The following table reports calculated band gaps for 7 crystals that contain boron. The calculations were made with PBEsol, and FLEUR MaX-R8.1 was used throughout. Before these calculations, the structures were relaxed with a different method, HSE06. The mean atomic mass is not a result of the calculations. It follows directly from the chemical formula.

```
crystal         mean atomic mass (u)  band gap (eV)
BAs (wurtzite)                 42.87          1.021
BP (wurtzite)                  20.89          0.837
LiBS2 (I-42d)                  20.47          2.302
ScB3N4 (P-43m)                 16.68          2.804
BN (wurtzite)                  12.41          4.952
AgBS2 (I-42d)                  45.70          1.898
LiAgB2S4 (I-4)                 33.08          1.946
```

The values of band gap lie between 0.837 eV, found for BP, and 4.952 eV, found for BN. A tendency is apparent: the band gap is mostly smaller in those crystals where the mean atomic mass is higher. An exception is found in AgBS2 and BP. The mean atomic mass of AgBS2 is higher (45.70 u against 20.89 u), but its band gap, at 1.898 eV, is larger than that of BP, at 0.837 eV. The band gap follows no uniform trend in the series BN 4.952 eV, BP 0.837 eV, BAs 1.021 eV, in which a single element is replaced by the next one down its group.